**Calculated mean nearest-neighbour distance and surface energy for films with (0001) faces**

Below are 12 films with (0001) faces. Their mean nearest-neighbour distance and surface energy come from calculations with MACE-MPA-0, run in MACE 0.3.16.

| crystal | crystal structure | film | mean nearest-neighbour distance (Å) | surface energy (J/m²) |
|---|---|---|---|---|
| Al2O3(0001) | R-3c | 10.8 Å | 1.81 | 1.6 |
| Co(0001) | hcp | 15.8 Å | 2.45 | 2.3 |
| Co3Mo(0001) | P6_3/mmc | 8.1 Å | 2.47 | 2.5 |
| TiNi3(0001) | P6_3/mmc | 6.2 Å | 2.53 | 1.9 |
| InNi3(0001) | P6_3/mmc | 6.2 Å | 2.54 | 1.5 |
| GaRu3(0001) | P6_3/mmc | 6.5 Å | 2.64 | 2.0 |
| Zn(0001) | hcp | 12.4 Å | 2.65 | 0.3 |
| GdCl3(0001) | P6_3/m | 6.1 Å | 2.70 | 0.4 |
| LiZn3(0001) | P6_3/mmc | 6.4 Å | 2.75 | 0.7 |
| MoPb2(0001) | P6_422 | 7.6 Å | 2.78 | 0.0 |
| LuAl3(0001) | P6_3/mmc | 4.6 Å | 2.84 | 1.1 |
| Na3Bi(0001) | P6_3/mmc | 14.4 Å | 3.19 | 0.2 |

For most crystals here, the mean nearest-neighbour distance and the surface energy change in opposite directions. A larger mean nearest-neighbour distance usually comes with a lower surface energy. Not every pair fits. Compare LuAl3(0001) (mean nearest-neighbour distance 2.84 Å, surface energy 1.1 J/m²) with Zn(0001) (mean nearest-neighbour distance 2.65 Å, surface energy 0.3 J/m²). The mean nearest-neighbour distance is larger for LuAl3(0001), and yet the surface energy is higher.